# Computed density of states near the Fermi level and work function of films that contain nickel

Below are density of states near the Fermi level and work function of 9 films that contain nickel. They come from LDA calculations run in CP2K 2026.2. The geometries used here were relaxed with PBE first.

```
crystal         crystal structure    film  DOS within 0.2 eV of the Fermi level (states/eV per atom)  work function (eV)
Fe2Ni(001)                 I4/mmm   5.6 Å                                                       1.06                 4.3
Ni2SeS(11-20)               P-6m2   7.1 Å                                                       1.05                 5.0
InNi4Sb(11-20)              P-6m2   6.4 Å                                                       0.95                 4.8
CaNi2Si2(100)              I4/mmm   4.0 Å                                                       0.80                 4.0
LaZnNi(10-10)               P-62m  12.6 Å                                                       0.80                 3.0
MnNiGe(11-20)            P6_3/mmc   4.1 Å                                                       0.79                 4.6
MnNiP(010)                   Pnma   3.4 Å                                                       0.70                 4.5
Zn2GaNi3(110)              P4/mmm   3.9 Å                                                       0.66                 4.7
InNiCu(11-20)                P3m1   8.7 Å                                                       0.59                 4.7
```

Fe2Ni(001) has the highest density of states near the Fermi level in the table, at 1.06 states/eV per atom. InNiCu(11-20) has the lowest, at 0.59 states/eV per atom. Between the density of states near the Fermi level and the work function, this table shows no clear connection. Consider LaZnNi(10-10) and MnNiGe(11-20). Their density of states near the Fermi level is almost equal, at 0.80 states/eV per atom and 0.79 states/eV per atom. Their work function is not, at 3.0 eV and 4.6 eV.